Listed below are 6 crystals that contain lutetium, each with its volume per atom and band gap as calculated with PBE+D3(BJ) in Quantum ESPRESSO 7.5.

| crystal | structure | volume per atom (Å³) | band gap (eV) |
|---|---|---|---|
| LuIO | P4/nmm | 21.936 | 3.20 |
| LuS | rock salt | 18.624 | 0.00 |
| LuAuH2F2 | R3m | 14.468 | 0.00 |
| LaLuO3 | P3m1 | 14.281 | 4.24 |
| LuN | rock salt | 12.943 | 0.18 |
| LuAl2BiO6 | Fm-3m | 10.189 | 2.50 |

With 21.936 Å³, LuIO has the largest volume per atom in the table, and LuAl2BiO6 has the smallest, at 10.189 Å³. No clear connection between the volume per atom and the band gap appears in these data. Although LuAuH2F2 and LaLuO3 are almost alike in volume per atom, at 14.468 Å³ and 14.281 Å³, their band gaps of 0.00 eV and 4.24 eV are clearly apart.